For 6 crystals of space group P2_1/m that contain silicon, we calculated the densities of states near the Fermi level with PBEsol, using SIESTA 5.4.2, and collect the results in the following table. The crystal structures used here had been relaxed beforehand with PBE. The mean atomic mass in the table is not a result of the calculations. It follows directly from the chemical formula.

```
crystal   mean atomic mass (u)  DOS within 0.2 eV of the Fermi level (states/eV per atom)
HfTiSi2                  70.63                                                       0.28
PdPtSi2                  89.42                                                       0.25
Pt2SiGe                 122.72                                                       0.26
Ni2SiGe                  54.53                                                       0.29
PdPtSiGe                100.55                                                       0.28
NiPdSi2                  55.32                                                       0.32
```

The density of states near the Fermi level is highest for NiPdSi2 (0.32 states/eV per atom) and lowest for PdPtSi2 (0.25 states/eV per atom). In most cases, a higher density of states near the Fermi level goes together with a lower mean atomic mass. Pt2SiGe is an exception to this trend: its density of states near the Fermi level is higher than that of PdPtSi2 (0.26 states/eV per atom against 0.25 states/eV per atom), yet its mean atomic mass is higher (122.72 u against 89.42 u). The mean density of states near the Fermi level is 0.26 states/eV per atom for the 3 crystals that contain platinum and 0.30 states/eV per atom for all other entries.